## Table of longitudinal speed of sound and bulk modulus for crystals of space group I-4

Calculations with MACE-MPA-0 in MACE gave the longitudinal speed of sound and bulk modulus of 11 crystals of space group I-4. These values are collected in the table. The mean atomic mass is not a calculated result. It follows from the formula.

```
crystal	mean atomic mass (u)	longitudinal speed of sound (km/s)	bulk modulus (GPa)
AlPSe4	62	2.967	18
AlPO4	20	5.130	23
Ag2ReTcO8	52	2.607	28
NaGa2AgSe4	73	3.393	38
MgAg2SiSe4	73	3.702	47
AlCd2CuSe4	79	3.781	49
ZnCdSn2As4	89	3.854	54
AlGaAg2S4	55	4.465	58
HfZn4SiO8	43	5.046	103
Cu4SiGeO8	34	5.400	111
YV2BiO8	44	5.950	135
```

YV2BiO8 has the highest longitudinal speed of sound in the table, at 5.950 km/s. Ag2ReTcO8 has the lowest, at 2.607 km/s. In most pairs of crystals, the one with the higher longitudinal speed of sound also has the higher bulk modulus.

AlPO4 and AlCd2CuSe4 break the tendency. With 5.130 km/s, the longitudinal speed of sound of AlPO4 is higher than the 3.781 km/s of AlCd2CuSe4. Its bulk modulus, 23 GPa, is lower than the 49 GPa of AlCd2CuSe4. With 5.130 km/s and 5.046 km/s, the longitudinal speed of sound of AlPO4 and HfZn4SiO8 is nearly the same. The bulk modulus of AlPO4 is 23 GPa, that of HfZn4SiO8 is 103 GPa. The crystals that contain selenium number 4. They have a mean longitudinal speed of sound of 3.461 km/s. For the rest it is 4.636 km/s.